The table below lists the net spin moments per atom of 16 crystals of four elements, calculated with PBE+U in VASP. The structures entering these calculations had been optimized with PBE. The mean atomic mass listed in the table follows from the composition and requires no calculation.

```json
[
  {"crystal": "BaMnBiSb (I4/mmm)", "mean atomic mass (u)": 130.75, "net moment per atom (μB)": 0.000},
  {"crystal": "BaMnBiP (I4/mmm)", "mean atomic mass (u)": 108.06, "net moment per atom (μB)": 0.000},
  {"crystal": "Ba2CrSi2O8 (P4bm)", "mean atomic mass (u)": 39.29, "net moment per atom (μB)": 0.154},
  {"crystal": "Sr2CoReO6 (I4/m)", "mean atomic mass (u)": 51.64, "net moment per atom (μB)": 0.197},
  {"crystal": "Ba2CoReO6 (Fm-3m)", "mean atomic mass (u)": 61.58, "net moment per atom (μB)": 0.199},
  {"crystal": "LiInNi2F8 (I422)", "mean atomic mass (u)": 32.59, "net moment per atom (μB)": 0.333},
  {"crystal": "CsRbNi2Cl6 (P-6m2)", "mean atomic mass (u)": 54.85, "net moment per atom (μB)": 0.400},
  {"crystal": "Sr2FeNiO6 (P4/mmm)", "mean atomic mass (u)": 38.58, "net moment per atom (μB)": 0.433},
  {"crystal": "Hf2FeAgO6 (R3)", "mean atomic mass (u)": 61.67, "net moment per atom (μB)": 0.500},
  {"crystal": "Hf2FeCuO6 (R3)", "mean atomic mass (u)": 57.24, "net moment per atom (μB)": 0.500},
  {"crystal": "Sr2FePtO6 (P4/mmm)", "mean atomic mass (u)": 52.22, "net moment per atom (μB)": 0.527},
  {"crystal": "Li2MgMn3O8 (R-3m)", "mean atomic mass (u)": 23.64, "net moment per atom (μB)": 0.643},
  {"crystal": "CaLi2Mn3O8 (R-3m)", "mean atomic mass (u)": 24.77, "net moment per atom (μB)": 0.643},
  {"crystal": "MnGa2FeF10 (C2/m)", "mean atomic mass (u)": 31.44, "net moment per atom (μB)": 0.643},
  {"crystal": "Sc2Mn2N3Cl3 (P-6m2)", "mean atomic mass (u)": 34.82, "net moment per atom (μB)": 0.732},
  {"crystal": "MnZnCo2F8 (Pm)", "mean atomic mass (u)": 32.51, "net moment per atom (μB)": 0.917}
]
```

The net spin moment per atom tends to be smaller where the mean atomic mass is higher, although the trend is not strict. One departure from the trend involves Hf2FeAgO6 and Ba2CrSi2O8: Hf2FeAgO6 has the higher mean atomic mass of the two (61.67 u versus 39.29 u) but the larger net spin moment per atom (0.500 μB versus 0.154 μB). A further exception is found for Sr2FePtO6 and LiInNi2F8. Although Sr2FePtO6 has the higher mean atomic mass (52.22 u against 32.59 u), its net spin moment per atom is larger than that of LiInNi2F8 (0.527 μB against 0.333 μB). Separating the 4 crystals that contain barium from the others gives mean values of the net spin moment per atom of 0.088 μB and 0.539 μB, respectively.